# Table of band gap and volume per atom for crystals of space group P4/mmm that contain bromine

The table holds calculated band gap and volume per atom. It covers 8 crystals of space group P4/mmm that contain bromine. The calculations used PBEsol in GPAW.

```
crystal     band gap (eV)  volume per atom (Å³)
Ag2BrF               0.00                  19.0
Mg2GePBr3            0.00                  23.0
SrCaAsBr             0.00                  28.5
Cs2CuAsBr6           0.00                  29.8
Cs2LiInBr6           0.32                  32.8
Cs2GeSnBr6           0.00                  35.5
Cs2GePbBr6           0.57                  36.8
Rb5PBr2              0.57                  59.0
```

The band gap and the volume per atom tend to rise together. A larger band gap usually comes with a larger volume per atom. Not every pair fits. For Cs2LiInBr6 the band gap is 0.32 eV and the volume per atom is 32.8 Å³. For Cs2GeSnBr6 they are 0.00 eV and 35.5 Å³. The volume per atom of Cs2LiInBr6 is smaller, although its band gap is larger. The volume per atom ranges from 19.0 Å³ for Ag2BrF to 59.0 Å³ for Rb5PBr2.